## Calculated band gaps of crystals of space group Fd-3m that contain oxygen

Calculations with LDA in GPAW provided the band gaps of the 7 crystals of space group Fd-3m that contain oxygen in the table. The calculations used crystal structures that had been relaxed with r2SCAN. Mean atomic masses were computed from the formula of each crystal and are not results of the calculations.

| crystal | band gap (eV) | mean atomic mass (u) |
|---|---|---|
| La2Sn2O7 | 2.8 | 57.02 |
| Sc2Hf2O7 | 2.3 | 50.81 |
| SnO2 | 1.9 | 50.24 |
| Lu2Si2O7 | 5.0 | 47.10 |
| GeO2 | 2.8 | 34.88 |
| MgZnO2 | 2.7 | 30.42 |
| Sc2Ti2O7 | 2.3 | 27.06 |

Among the listed crystals, the band gap is largest for Lu2Si2O7 (5.0 eV) and smallest for SnO2 (1.9 eV). The band gap and the mean atomic mass show no systematic relation here.